### Mean nearest-neighbour distance and density of crystals that contain iridium, as calculated

For 14 crystals that contain iridium we calculated the mean nearest-neighbour distance and density with PBE in VASP, and the table collects the results. The column with the mean atomic mass needs no calculation at all. You can read it off the formula.

\begin{tabular}{lrrrr}
\hline
crystal & structure & mean nearest-neighbour distance (Å) & density (g/cm³) & mean atomic mass (u) \\
\hline
MgIrP2 & R3m & 2.32 & 5.5 & 70 \\
Co2NiIrSi8 & R3m & 2.32 & 6.0 & 49 \\
TiIrRu2O8 & P2/m & 1.98 & 7.3 & 48 \\
CuIr2S4 & spinel & 2.35 & 7.8 & 82 \\
Al3Rh2Ir & Cmmm & 2.60 & 9.8 & 80 \\
Ir2RuWO8 & P2/m & 1.97 & 10.0 & 66 \\
Pd2Ir2Si3Ge & Pm & 2.44 & 10.3 & 94 \\
V3Ir & Pm-3n & 2.46 & 10.5 & 86 \\
PdIrGe2 & P2\_1 & 2.61 & 11.9 & 111 \\
NiCu2Ir & P3m1 & 2.55 & 12.4 & 95 \\
PdIr3Ge4 & Pm & 2.50 & 12.5 & 122 \\
HfCoRh2Ir3As4 & Pm & 2.45 & 12.9 & 120 \\
AgIr & P4/mmm & 2.69 & 15.5 & 150 \\
PtIr & CsCl type & 2.71 & 20.9 & 194 \\
\hline
\end{tabular}

If you scan the density column, the top value belongs to PtIr with 20.9 g/cm³ and the bottom value to MgIrP2 with 5.5 g/cm³. As a rough pattern, crystals with a higher mean atomic mass also tend to have a higher density, though not every pair follows it. Not every pair fits. For MgIrP2 the mean atomic mass is 70 u and for TiIrRu2O8 it is 48 u, so MgIrP2 is ahead there. Its density, however, is lower: 5.5 g/cm³ for MgIrP2, 7.3 g/cm³ for TiIrRu2O8. The volume per atom of MgIrP2 is 21.00 Å³, against 10.79 Å³ for TiIrRu2O8. That is why MgIrP2 is less dense even though its atoms are heavier, since density is mean atomic mass divided by volume per atom.

Keep in mind that volumes from PBE are usually slightly larger than measured ones, which makes the densities slightly too low.